Single layers that contain sulfur: mean nearest-neighbour distance and band gap

Here you will find 10 single layers that contain sulfur, each with its mean nearest-neighbour distance and band gap. None of these values are measured. They come from PBEsol calculations run in VASP.

```
crystal        mean nearest-neighbour distance (Å)  band gap (eV)
Zr2Sn2TeSe3S4                               2.6139            0.0
W2MoSeS5                                    2.4086            1.8
Nb4Te6SeS                                   2.6204            0.0
Sn5Se3S7                                    2.5937            1.0
W2SnTeSe2S3                                 2.4845            0.0
ZnSiS3                                      2.2980            0.0
WMoTeSe2S                                   2.4864            1.5
Ta3Se5S                                     2.5243            0.0
ZrMoS4                                      2.4367            0.0
VS2                                         2.3324            0.0
```

The largest mean nearest-neighbour distance here is that of Nb4Te6SeS, 2.6204 Å, and the smallest is that of ZnSiS3, 2.2980 Å. Knowing the band gap of a crystal in this table tells you little about its mean nearest-neighbour distance.